Calculations with PBEsol in the unnamed code gave the maximum shift of a host atom, density of states near the Fermi level, outward shift of the neighbours and defect formation energy of the 7 oxygen vacancies in this table.

\begin{tabular}{lrrrrrr}
\hline
crystal & crystal structure & defect & max. shift of a host atom (Å) & DOS within 0.4 eV of the Fermi level (states/eV per atom) & mean outward shift of neighbours (Å) & defect formation energy (eV) \\
\hline
VPbO3 & P4mm & O vacancy (1-fold site), cell of 29 atoms & 0.296 & 0.41 & 0.296 & 4.52 \\
TiIr2WO8 & Immm & O vacancy (next to 2 Ir and 1 W), cell of 23 atoms & 0.109 & 0.33 & -0.094 & 4.05 \\
NaNiO2 & C2/m & O vacancy, cell of 35 atoms & 0.246 & 0.31 & -0.022 & 2.32 \\
RuWO4 & P-42\_1m & O vacancy (next to 2 Ru and 1 W), cell of 23 atoms & 0.500 & 0.31 & -0.285 & 4.20 \\
SrCuO2 & Cmcm & O vacancy (6-fold site), cell of 31 atoms & 0.180 & 0.22 & -0.085 & 3.95 \\
CuBiTeO & P4/nmm & O vacancy, cell of 31 atoms & 0.155 & 0.16 & -0.027 & 3.12 \\
MoO3 & ReO3 type & O vacancy, cell of 31 atoms & 0.104 & 0.15 & 0.101 & 1.74 \\
\hline
\end{tabular}

As a tendency, the defect formation energy is higher where the density of states near the Fermi level is higher. Compare the O vacancy in NaNiO2 and the O vacancy in SrCuO2: the O vacancy in NaNiO2 has the higher density of states near the Fermi level (0.31 states/eV per atom, 0.22 states/eV per atom), but the lower defect formation energy (2.32 eV, 3.95 eV).

Defect energies here are for neutral defects, with atoms exchanged with the pure elements.